**Volume per atom and lattice parameter c of crystals of space group Pmmm that contain boron**

For this exercise I calculated the volume per atom and lattice parameter c of 8 crystals of space group Pmmm that contain boron with r2SCAN, running VASP 6.6.1, and collected the results in the table below. Unlike the other columns, the mean atomic mass needs no calculation beyond the formula.

\begin{tabular}{lrrr}
\hline
crystal & mean atomic mass (u) & volume per atom (Å³) & c (Å) \\
\hline
VWB4 & 46.3 & 8.297 & 5.250 \\
CdSiB4 & 30.6 & 10.195 & 5.353 \\
ZnSnB4 & 37.9 & 10.642 & 5.368 \\
CdGeB4 & 38.0 & 10.762 & 5.408 \\
ZnInB4 & 37.2 & 10.198 & 5.411 \\
ZnPbB4 & 52.6 & 11.671 & 5.422 \\
CdSnB4 & 45.7 & 11.724 & 5.469 \\
YSc2BN4 & 30.7 & 11.017 & 6.146 \\
\hline
\end{tabular}

The lattice parameter c ranges from 5.250 Å for VWB4 up to 6.146 Å for YSc2BN4. A larger lattice parameter c tends to come with a larger volume per atom here, although the pattern is not strict.

Compare ZnInB4 with ZnSnB4: with lattice parameter c values of 5.411 Å and 5.368 Å, the lattice parameter c of ZnInB4 is larger. Its volume per atom, however, is smaller, at 10.198 Å³ against 10.642 Å³. Moving one element down its group gives CdSiB4 5.353 Å, CdGeB4 5.408 Å, CdSnB4 5.469 Å. The lattice parameter c increases throughout.